# Effective hole mass and volume per atom across crystals that contain antimony

For 17 crystals that contain antimony, effective hole mass and volume per atom were calculated with PBEsol, using ABINIT. The results are tabulated below.

```
crystal              hole mass (mₑ)  volume per atom (Å³)
Al2InSb2As (I-4m2)             0.09                  28.6
GaAlSb2 (P-4m2)                0.10                  28.9
AlGa2Sb2P (I-4m2)              0.11                  25.7
LiSbS2 (P3m1)                  0.12                  24.7
Al2InSbAs2 (I-4m2)             0.13                  26.6
Al2GaSb2P (Cm)                 0.17                  25.7
Al3GaSbAs2P (Pm)               0.17                  23.6
Al4SbAs3 (P-43m)               0.20                  24.4
Al3Ga3SbAs3P2 (Cm)             0.20                  22.8
Al4SbAs3 (I-42m)               0.21                  24.3
B3Sb2P (P3m1)                  0.23                  15.7
B5SbAs2P2 (Imm2)               0.25                  13.5
Al4Sb2AsP (P3m1)               0.26                  25.3
Li3Sb (Fm-3m)                  0.28                  17.1
Li3Sb (P6_3/mmc)               0.44                  19.2
Mg3SbH3 (Pm-3m)                0.56                  20.2
TaNb3Ru4Sb4 (P-43m)            0.67                  19.2
```

A larger effective hole mass generally goes with a smaller volume per atom, though not in every case. Al4Sb2AsP and Al3Ga3SbAs3P2 go against this tendency. Al4Sb2AsP has the larger effective hole mass (0.26 mₑ against 0.20 mₑ), yet its volume per atom is larger: 25.3 Å³ against 22.8 Å³. Comparing Mg3SbH3 with B3Sb2P gives a further exception. With 0.56 mₑ, the effective hole mass of Mg3SbH3 is larger than the 0.23 mₑ of B3Sb2P, but the volume per atom of Mg3SbH3 is larger: 20.2 Å³ versus 15.7 Å³. Averaged over the 10 crystals that contain aluminium, effective hole mass is 0.16 mₑ. Over the remaining crystals it is 0.36 mₑ. Calculations like these say nothing about synthesis. Some of the crystals listed exist only on paper.